Calculations with LDA in GPAW 26.7.0 provided the minimum direct gap and density of the 9 crystals that contain beryllium in the table.

| crystal | structure | minimum direct gap (eV) | density (g/cm³) |
|---|---|---|---|
| BeO | P4_2/mnm | 7.30 | 2.9 |
| MgBeO2 | P3m1 | 4.74 | 3.0 |
| BeTe | zinc blende | 3.59 | 5.3 |
| Zn2Be2SeS3 | P3m1 | 2.41 | 4.0 |
| BeCdSeS | R3m | 1.86 | 4.8 |
| Be2TeSe | P-4m2 | 1.68 | 4.9 |
| Zn3BeTe4 | P3m1 | 1.62 | 5.9 |
| ZnBeCdTe3 | P3m1 | 1.22 | 5.9 |
| BeHgS2 | P3m1 | 0.77 | 6.1 |

For most pairs of crystals in the table, the one with the higher density has the smaller minimum direct gap. Although the density of BeTe (5.3 g/cm³) is higher than that of BeCdSeS (4.8 g/cm³), the minimum direct gap of BeTe (3.59 eV) is larger than that of BeCdSeS (1.86 eV). Volumes calculated with LDA tend to fall slightly below measured values, so the densities are slightly overestimated.